For 10 point defects in crystals that contain oxygen we calculated the maximum atomic spin moment and maximum gap near the Fermi level with LDA, using CP2K, and the results are collected in the table below. All structures were relaxed with PBE before these calculations.

```
crystal  crystal structure                                                                defect  max. spin moment of an atom (μB)  max. gap near the Fermi level (eV)
NiSb2O4           P4_2/mbc                                      O interstitial, cell of 29 atoms                               1.5                                 0.3
In2O3                 Ia-3                                            Cd-doped, cell of 40 atoms                               0.1                                 0.6
GeO2              P4_2/mnm                                      F interstitial, cell of 25 atoms                               0.7                                 1.0
Mg2SnO4               Imma                                            Cu-doped, cell of 28 atoms                               0.6                                 1.1
MgZnO2                P3m1                                             N-doped, cell of 32 atoms                               0.7                                 1.2
TiSn3O8               C222                                      F interstitial, cell of 37 atoms                               0.7                                 1.5
TiO2                  Pnnm  O vacancy, +1.5% biaxial strain in the (100) plane, cell of 47 atoms                               0.0                                 2.0
Sc2O3                 R-3c                                                              3.57% Pb                               0.4                                 2.2
AlGa3O6                 R3                                          Al vacancy, cell of 39 atoms                               0.4                                 2.6
TiSi2O6                 C2                                             F-doped, cell of 36 atoms                               1.0                                 3.6
```

The maximum gap near the Fermi level does not follow the maximum atomic spin moment in any evident way here. The largest maximum atomic spin moment in the table belongs to the O interstitial in NiSb2O4, at 1.5 μB, while the O vacancy in TiO2 has the smallest, at 0.0 μB.